## Band gap, electron affinity and ionisation energy of sheets that contain bismuth

This table covers band gap, electron affinity and ionisation energy for 11 sheets that contain bismuth. The numbers come from calculations. They were run in GPAW with HSE06@PBE. The geometries were not relaxed in this step. They had been relaxed with r2SCAN+D3(BJ) before.

| crystal | form | band gap (eV) | electron affinity (eV) | ionisation energy (eV) |
|---|---|---|---|---|
| Bi2S3 | turned 180°, S over Bi | 1.43 | 5.1 | 6.52 |
| BiSb3Se6 | 2 layers | 0.74 | 4.8 | 5.54 |
| Bi2TeSe2 | parallel, Se over Te | 1.29 | 4.6 | 5.89 |
| BiSbTeSe2 | 3 layers | 1.05 | 4.5 | 5.60 |
| BiIO | 3 layers | 2.30 | 4.5 | 6.83 |
| Bi2Te2S | parallel, Te over S | 1.03 | 4.4 | 5.43 |
| Bi2Sb2Te5Se | 2 layers | 0.77 | 4.4 | 5.13 |
| Bi3SbTe6 | 2 layers | 0.92 | 4.3 | 5.20 |
| Bi2S2O | 2 layers | 1.05 | 4.2 | 5.21 |
| BiI3 | 2 layers | 3.18 | 3.7 | 6.90 |
| AgBiCl2O | single layer | 2.58 | 3.5 | 6.04 |

The ionisation energy and the band gap tend to rise together. A higher ionisation energy usually comes with a larger band gap. Some crystals may not follow. An exception is BiSb3Se6 compared with Bi3SbTe6. Its ionisation energy is higher: 5.54 eV versus 5.20 eV. Its band gap is smaller: 0.74 eV versus 0.92 eV.

The top value of the ionisation energy belongs to BiI3: 6.90 eV. The bottom value belongs to Bi2Sb2Te5Se: 5.13 eV. 4 of the crystals contain antimony. Their mean ionisation energy is 5.37 eV. For the others it is 6.12 eV.